The following table gives the calculated surface energy and mean nearest-neighbour distance of 15 films with (001) faces that contain oxygen. The calculations were carried out with SevenNet-l3i5 in SevenNet.

```
crystal         crystal structure    film  surface energy (J/m²)  mean nearest-neighbour distance (Å)
LiInO2(001)              I4_1/amd   9.3 Å                   0.74                               2.1860
TaGaO4(001)                  P2/c  12.4 Å                   1.30                               1.9265
LaTiO3(001)                  Pnma   8.3 Å                   0.90                               2.0286
LaScO3(001)                  Pnma   5.6 Å                   1.04                               2.0995
Ba2HfO4(001)               I4/mmm  13.5 Å                   0.47                               2.2892
HfSiO4(001)                P2_1/c  10.0 Å                   1.03                               1.7936
NaBiO2(001)                  C2/c   9.6 Å                   0.30                               2.1972
Sr2CrO4(001)               I4/mmm  18.8 Å                   0.54                               2.1234
Ta2O5(001)                   C2/c   8.0 Å                   1.35                               1.8548
LiInSi2O6(001)               C2/c  10.1 Å                   1.16                               1.6993
TaNO(001)                  P2_1/c   5.2 Å                   1.18                               1.9252
CdO(001)                rock salt   9.4 Å                   0.53                               2.3670
MgZr2O5(001)                 Cmcm  10.4 Å                   1.36                               1.9954
HfTiO4(001)                  P2/c   7.6 Å                   1.03                               1.9555
NiWO4(001)                   P2/c   7.4 Å                   1.16                               1.8685
```

The surface energy and the mean nearest-neighbour distance are broadly related in the opposite sense, a higher surface energy usually going with a smaller mean nearest-neighbour distance. The tendency does not hold for MgZr2O5(001) and HfSiO4(001). Here MgZr2O5(001) has the higher surface energy (1.36 J/m², against 1.03 J/m² for HfSiO4(001)), but its mean nearest-neighbour distance, 1.9954 Å, is larger than the 1.7936 Å found for HfSiO4(001). When the 3 crystals that contain tantalum are taken separately, their surface energies average 1.28 J/m². The other crystals average 0.85 J/m². The highest surface energy in the table is found for MgZr2O5(001) (1.36 J/m²), and the lowest surface energy for NaBiO2(001) (0.30 J/m²).